**Project table of crystals of space group C2 with band gaps**

For this entry we calculated the band gaps of 10 crystals of space group C2, using r2SCAN as implemented in VASP 6.6.1. The atomic positions and cell shapes used here were obtained earlier with PBEsol. No calculation is needed for the mean atomic mass: it follows from the chemical formula.

| crystal | mean atomic mass (u) | band gap (eV) |
|---|---|---|
| Al2GaInTe2Se2 | 81.5 | 0.000 |
| TiWSi2Ge2 | 72.2 | 0.000 |
| Al5Sb2AsN2 | 48.1 | 0.371 |
| WGe3O8 | 44.1 | 1.224 |
| KLiTaNbO6 | 41.6 | 4.283 |
| Ti2SnO6 | 34.5 | 4.179 |
| Zr2SiGeO8 | 34.3 | 5.282 |
| TiGe2O6 | 32.1 | 4.571 |
| Ti2SiO6 | 24.4 | 4.211 |
| TiSi3O8 | 21.7 | 4.896 |

The mean band gap is 4.092 eV among the 7 crystals that contain oxygen and 0.124 eV among the rest. There is a rough trend in the table: a higher mean atomic mass mostly comes with a smaller band gap. An exception to watch for is Zr2SiGeO8. Its mean atomic mass of 34.3 u is above the 24.4 u of Ti2SiO6, and still its band gap (5.282 eV) is larger than that of Ti2SiO6 (4.211 eV).